The table lists effective electron mass and formation energy for 8 crystals of three elements, calculated with HSE06 in the unnamed plane-wave code. The atomic mass column needs no calculation. Each value derives from the formula.

| crystal | mean atomic mass (u) | electron mass (mₑ) | formation energy (eV/atom) |
|---|---|---|---|
| LiScO2 (R-3m) | 20.97 | 0.58 | −2.99 |
| Mg2VO3 (Immm) | 24.59 | 0.37 | −2.70 |
| Ba4CdO5 (I4/m) | 74.17 | 0.40 | −2.20 |
| MnWO4 (P2/c) | 50.46 | 2.09 | −2.16 |
| ScAgSe2 (I-42d) | 77.69 | 0.93 | −1.17 |
| Na3VTe4 (P-43m) | 78.79 | 2.80 | −0.66 |
| ZnHgSe2 (Cm) | 105.98 | 0.07 | −0.57 |
| HgCN2 (R-3m) | 60.15 | 0.47 | 0.55 |

As a rule, where the formation energy is higher, the mean atomic mass is higher too. Compare HgCN2 with ScAgSe2: the formation energy of HgCN2 is higher at 0.55 eV/atom (against −1.17 eV/atom), but its mean atomic mass of 60.15 u is lower than the 77.69 u of ScAgSe2. Splitting the table gives a mean formation energy of −2.51 eV/atom for the 4 crystals that contain oxygen and −0.46 eV/atom for the rest. At the top in formation energy stands HgCN2 with 0.55 eV/atom, at the bottom LiScO2 with −2.99 eV/atom.